### Computed density of states near the Fermi level, Fermi velocity, volume per atom and net spin moment per atom of some crystals of three elements

The table below lists the density of states near the Fermi level, Fermi velocity, volume per atom and net spin moment per atom of 10 crystals of three elements, as calculated with PBE in the unnamed plane-wave code.

```
crystal,structure,DOS within 0.2 eV of the Fermi level (states/eV per atom),mean Fermi velocity (×10⁵ m/s),volume per atom (Å³),net moment per atom (μB)
CoNiGe2,Pmm2,0.5,3.329,13.1,0.1
Ni2PdPt,Pmmm,1.5,2.506,13.3,0.5
AlCoCu2,R-3m,0.6,3.839,12.5,0.4
MnPd2Ge,Heusler,0.5,5.623,15.0,1.0
NbVN2,P4/mmm,0.7,4.478,10.0,0.3
Zn2RhRu,Heusler,1.3,3.251,13.8,0.2
TiAl2Ni,Heusler,1.0,2.173,14.2,0.3
FeCoPd2,Pmmm,1.0,2.809,13.6,1.4
TiAl2Ir,I4/mmm,0.8,2.750,14.8,0.3
Fe2PdPt,Pmmm,0.7,4.268,13.9,1.7
```

As a rule, though not always, the crystals whose density of states near the Fermi level is higher are those whose Fermi velocity is lower. Compare NbVN2 with CoNiGe2. The density of states near the Fermi level of NbVN2 is 0.7 states/eV per atom, that of CoNiGe2 0.5 states/eV per atom, and yet the Fermi velocity of NbVN2 (4.478 ×10⁵ m/s) is higher than that of CoNiGe2 (3.329 ×10⁵ m/s). Another counter-example is provided by Zn2RhRu and TiAl2Ir. Of the two, Zn2RhRu has the higher density of states near the Fermi level (1.3 states/eV per atom against 0.8 states/eV per atom), but its Fermi velocity (3.251 ×10⁵ m/s) is higher than that of TiAl2Ir (2.750 ×10⁵ m/s).